# Calculated band gap, ionisation energy and electron affinity for films that contain barium

For 12 films that contain barium, the band gap, ionisation energy and electron affinity were computed at the PBE level in GPAW and are listed here. The crystal structures had been relaxed with PBEsol before these calculations.

```
crystal           crystal structure                    film  band gap (eV)  ionisation energy (eV)  electron affinity (eV)
Ba3GaN3(0001)                     –  8 Å, Ga at the surface          0.604                     2.9                     2.3
RbBa2PCl2(11-20)              P-6m2                   4.5 Å          1.097                     3.0                     1.9
Ba9GaIn2N9(0001)                  –  8 Å, In at the surface          0.617                     3.0                     2.4
BaLiGaP2(100)                 I-4m2                   4.0 Å          0.963                     3.5                     2.6
BaSnS2(010)                  P2_1/c                  18.0 Å          1.723                     3.7                     2.0
BaPbS2(11-20)                  R-3m                   8.7 Å          1.971                     3.9                     2.0
BaAg2S2(11-20)                P-3m1                   6.5 Å          1.209                     3.9                     2.7
BaLa2HfO6(001)                    –  9 Å, La at the surface          2.889                     4.0                     1.1
BaLaYHfO6(001)                    –   9 Å, Y at the surface          3.244                     4.8                     1.5
BaLaHfBiO6(001)                   –  9 Å, Bi at the surface          2.809                     5.2                     2.4
BaHfS3(11-20)                  P3m1                   6.7 Å          2.064                     5.4                     3.3
BaLaScHfO6(001)                   –  9 Å, Sc at the surface          3.648                     5.8                     2.2
```

The ionisation energy ranged from 2.9 eV for Ba3GaN3(0001) to 5.8 eV for BaLaScHfO6(001). As a tendency, a larger band gap went with a higher ionisation energy in this table. The trend did not hold for BaLa2HfO6(001) and BaHfS3(11-20): BaLa2HfO6(001) had the larger band gap (2.889 eV, against 2.064 eV for BaHfS3(11-20)), but its ionisation energy, 4.0 eV, was lower than that of BaHfS3(11-20), 5.4 eV. The mean ionisation energy was 5.0 eV among the 5 crystals that contain hafnium and 3.4 eV among the rest.